### Computed outward shift of the neighbours, defect formation energy, gap between filled and empty levels and maximum atomic spin moment of point defects in crystals that contain cadmium

Recorded below are the outward shift of the neighbours, defect formation energy, gap between filled and empty levels and maximum atomic spin moment of 10 point defects in crystals that contain cadmium. Every value was calculated with r2SCAN using the unnamed plane-wave code.

\begin{tabular}{lrrrrrr}
\hline
crystal & crystal structure & defect & mean outward shift of neighbours (Å) & defect formation energy (eV) & gap between filled and empty levels (eV) & max. spin moment of an atom (μB) \\
\hline
CdPtF6 & R-3 & F vacancy, cell of 31 atoms & -0.16 & 3.5 & 1.59 & 0.46 \\
Zn2In2CdO6 & R3m & Zn-on-In antisite (5-fold site), cell of 44 atoms & 0.00 & 1.2 & 0.46 & 0.71 \\
Cr2CdS4 & spinel & Cr-on-Cd antisite, cell of 28 atoms & -0.11 & 0.4 & 0.20 & 3.27 \\
Zn4CdTeSe4 & R3m & Se vacancy (site 1 of 4), cell of 29 atoms & -0.05 & 3.4 & 0.12 & 0.00 \\
Cd2GeSnO6 & R3 & Ge vacancy, cell of 39 atoms & 0.12 & 12.1 & 0.09 & 0.50 \\
Mg2ZnCdO4 & P3m1 & Zn vacancy, cell of 31 atoms & 0.18 & 6.2 & 0.03 & 0.47 \\
Al4CdP4Se & R3m & Al vacancy (site 4 of 4), cell of 39 atoms & 0.18 & 5.3 & 0.00 & 0.17 \\
ZnCdO2 & Cm & Zn vacancy, +3\% biaxial strain in the (10-10) plane, cell of 35 atoms & 0.49 & 5.8 & 0.00 & 0.29 \\
MgCdSiSnO6 & R3 & Mg vacancy, cell of 69 atoms & 0.12 & 8.9 & 0.00 & 0.12 \\
ZnAl3GaCdO8 & R3m & Al vacancy, cell of 27 atoms & 0.19 & 12.1 & 0.00 & 0.54 \\
\hline
\end{tabular}

A mean defect formation energy of 7.7 eV is found for the 6 crystals that contain oxygen, and of 3.1 eV for the rest. Sorting the table by defect formation energy shows the gap between filled and empty levels decreasing for the most part. An exception is the Ge vacancy in Cd2GeSnO6: its defect formation energy is higher than that of the Al vacancy in Al4CdP4Se (12.1 eV against 5.3 eV), yet its gap between filled and empty levels is larger (0.09 eV against 0.00 eV). Each defect is neutral, and its energy is referred to the pure elements as the source or sink of atoms.